Calculated gap between filled and empty levels and maximum atomic spin moment of point defects in crystals that contain silicon

Here we give the gap between filled and empty levels and maximum atomic spin moment of 7 point defects in crystals that contain silicon. The values come from HSE06@PBE calculations in GPAW. Before these calculations, all structures had been relaxed with PBE.

```json
[
  {"crystal": "SiGeN2O", "crystal structure": "P2_1", "defect": "Sb-doped, cell of 30 atoms", "gap between filled and empty levels (eV)": 1.32, "max. spin moment of an atom (μB)": 0.18},
  {"crystal": "Ca3SiO5", "crystal structure": "R3m", "defect": "Na-doped, cell of 27 atoms", "gap between filled and empty levels (eV)": 2.10, "max. spin moment of an atom (μB)": 0.30},
  {"crystal": "ZrHfSi2O8", "crystal structure": "I-4m2", "defect": "B-doped, cell of 48 atoms", "gap between filled and empty levels (eV)": 0.96, "max. spin moment of an atom (μB)": 0.13},
  {"crystal": "Si3Ge3N8", "crystal structure": "Cc", "defect": "C-doped, cell of 28 atoms", "gap between filled and empty levels (eV)": 2.29, "max. spin moment of an atom (μB)": 0.25},
  {"crystal": "Hf2SiGeO8", "crystal structure": "I-4", "defect": "12.5% N", "gap between filled and empty levels (eV)": 2.82, "max. spin moment of an atom (μB)": 0.28},
  {"crystal": "Si4SnC5", "crystal structure": "R3m", "defect": "C interstitial, cell of 31 atoms", "gap between filled and empty levels (eV)": 1.13, "max. spin moment of an atom (μB)": 0.23},
  {"crystal": "SiGe3N4O2", "crystal structure": "P1", "defect": "C-doped, cell of 30 atoms", "gap between filled and empty levels (eV)": 2.71, "max. spin moment of an atom (μB)": 0.26}
]
```

Crystals with a larger maximum atomic spin moment mostly have a larger gap between filled and empty levels as well. There are exceptions. Compare Na-doped Ca3SiO5 and C-doped SiGe3N4O2: maximum atomic spin moment 0.30 μB and 0.26 μB, gap between filled and empty levels 2.10 eV and 2.71 eV. Here the crystal with the larger maximum atomic spin moment has the smaller gap between filled and empty levels, against the trend.